Electron affinity and band gap of films that contain oxygen

For 10 films that contain oxygen we calculated the electron affinity and band gap with revPBE, using SIESTA, and the results are collected in the following table. Before these calculations, the structures were relaxed with a different method, PBE.

| crystal | crystal structure | film | electron affinity (eV) | band gap (eV) |
|---|---|---|---|---|
| SiGeO4(100) | Cmmm | 12.3 Å | 5.3 | 2.5 |
| Li2WGeO6(11-20) | R-3 | 7.6 Å | 5.2 | 1.9 |
| TaVO5(100) | Pmn2_1 | 5.6 Å | 4.5 | 1.5 |
| BaAu2PbO4(010) | C2/m | 7.6 Å | 4.2 | 0.2 |
| HfGeO4(001) | I4_1/a | 7.9 Å | 3.8 | 3.5 |
| Ta2O5(010) | Pmmn | 6.6 Å | 3.5 | 1.8 |
| Mg2CdO3(010) | Immm | 4.5 Å | 3.0 | 1.8 |
| NaBiO2(001) | C2/c | 7.2 Å | 2.7 | 1.4 |
| ZrHfO4(100) | I-4m2 | 4.0 Å | 2.6 | 4.5 |
| LaLuO3(11-20) | P3m1 | 7.5 Å | 0.5 | 3.2 |

The largest band gap belongs to ZrHfO4(100) (4.5 eV). The smallest band gap belongs to BaAu2PbO4(010) (0.2 eV). In this table the electron affinity and the band gap are not related in any clear way.